This table collects calculated values of minimum direct gaps for 8 crystals that contain cadmium. The calculations used PBE+D3 as implemented in VASP 6.6.1. Before these calculations, the structures were relaxed with PBEsol. The column of mean atomic masses is taken from the formulas rather than computed.

```
crystal     structure  minimum direct gap (eV)  mean atomic mass (u)
Ba2CdAs2       Cmc2_1                     0.49                 107.4
Zn2CdTe2Se       P3m1                     0.26                  96.2
In2CdSe4        I-42m                     0.79                  94.0
Cd4Se3S            Cm                     0.75                  89.8
Zn3CdSe4           Pm                     1.06                  78.1
ZnIn4CdO8       F-43m                     1.25                  54.6
CdSO4          Pmn2_1                     3.62                  34.7
Li2CdSiO4        C2/m                     2.78                  27.3
```

The minimum direct gap and the mean atomic mass broadly run in opposite directions. Ba2CdAs2 and Zn2CdTe2Se form an exception. The minimum direct gap of Ba2CdAs2 (0.49 eV) is larger than that of Zn2CdTe2Se (0.26 eV). Even so, the mean atomic mass of Ba2CdAs2 (107.4 u) is higher than that of Zn2CdTe2Se (96.2 u). A mean minimum direct gap of 2.55 eV holds for the 3 crystals that contain oxygen. The rest have a mean of 0.67 eV. At 3.62 eV, the minimum direct gap of CdSO4 is the largest in the table. At the other end stands Zn2CdTe2Se, with 0.26 eV.